**A comparison of maximum zone-centre phonon frequency without LO shift and effective electron mass across crystals of space group R3m**

Here we consider 17 crystals of space group R3m and report their maximum zone-centre phonon frequency without LO shift and effective electron mass, which were calculated at the PBE level with VASP.

```
crystal      max. phonon at Γ, no LO shift (cm⁻¹)  electron mass (mₑ)
NaCuBrCl                                    177.7                0.27
Cd2SeS                                      275.5                0.08
Mg2Cd2Te3Se                                 289.0                0.11
ZnS                                         325.8                0.17
Ga4As3P                                     343.8                0.03
GaAlAs2                                     348.4                0.05
AlInAsP                                     361.3                0.08
GaCuPCl                                     384.7                0.17
Al2In3As2P3                                 419.2                0.06
Si9Ge                                       496.0                0.26
YSc2InN4                                    591.8                0.42
ScZnInO4                                    596.1                0.26
YAlN2                                       691.2                0.24
KIO3                                        708.3                0.46
NbGaC2                                      740.1                0.33
GeSnN2                                      755.9                0.30
ScBN2                                       976.0                1.38
```

The effective electron mass ranges from 0.03 mₑ for Ga4As3P to 1.38 mₑ for ScBN2. A larger effective electron mass generally goes along with a higher maximum zone-centre phonon frequency without LO shift in this set. Among the departures from this tendency is NaCuBrCl. Its effective electron mass of 0.27 mₑ exceeds the 0.06 mₑ of Al2In3As2P3, whereas its maximum zone-centre phonon frequency without LO shift (177.7 cm⁻¹) is lower than the 419.2 cm⁻¹ found for Al2In3As2P3. Averaged over the 3 crystals that contain scandium, the effective electron mass is 0.69 mₑ, while the remaining crystals average 0.19 mₑ.